Point defects in crystals that contain cadmium: maximum shift of a host atom and defect formation energy

The table holds calculated maximum shift of a host atom and defect formation energy for 14 point defects in crystals that contain cadmium. All runs used SevenNet-l3i5+D3(BJ) in SevenNet 0.13.0.

| crystal | crystal structure | defect | max. shift of a host atom (Å) | defect formation energy (eV) |
|---|---|---|---|---|
| Zn3CdSn2O8 | Imm2 | Cd-on-Sn antisite, cell of 28 atoms | 0.2 | 4.806 |
| Zn3CdO4 | P3m1 | O vacancy (site 1 of 4), cell of 31 atoms | 0.4 | 4.165 |
| Zn2CdS3 | R3 | Cd vacancy (site 2 of 2), cell of 23 atoms | 0.3 | 3.606 |
| Cd3SeS2 | P3m1 | Cd-on-Se antisite, cell of 24 atoms | 0.5 | 2.937 |
| ZnCdTeSe | R3m | Te vacancy, cell of 27 atoms | 1.1 | 2.840 |
| CdTe | wurtzite | Te vacancy, cell of 35 atoms | 1.0 | 2.427 |
| Cd6TeSe5 | R3 | Se-on-Cd antisite (site 3 of 4), cell of 24 atoms | 0.2 | 2.167 |
| ZnCd2TeSe2 | Cm | Cd vacancy (site 4 of 4), cell of 35 atoms | 0.4 | 1.821 |
| MgZnCdO3 | P2_1/m | O interstitial, cell of 25 atoms | 0.7 | 1.708 |
| Cd2PbTe2Se | Cm | Te vacancy (site 4 of 4), cell of 35 atoms | 1.0 | 1.621 |
| Cd2TeSe | P-4m2 | Te interstitial, cell of 33 atoms | 1.5 | 1.244 |
| Cd4Hg2Se3S3 | P3m1 | Hg-on-Cd antisite (site 2 of 4), cell of 36 atoms | 0.0 | 0.833 |
| CdSnO3 | C2/m | Sn-on-Cd antisite, cell of 30 atoms | 0.1 | -0.167 |
| MgCdS2 | P3m1 | Mg-on-Cd antisite, cell of 36 atoms | 0.1 | -1.683 |

The Cd-on-Sn antisite in Zn3CdSn2O8 has the highest defect formation energy here (4.806 eV), while the Mg-on-Cd antisite in MgCdS2 has the lowest (-1.683 eV). Across this table, knowing the maximum shift of a host atom says little about the defect formation energy. The crystals that contain zinc, 6 in number, average 3.158 eV in defect formation energy, while the rest average 1.172 eV. Neutral defects only. The energies assume atoms are exchanged with the pure elements.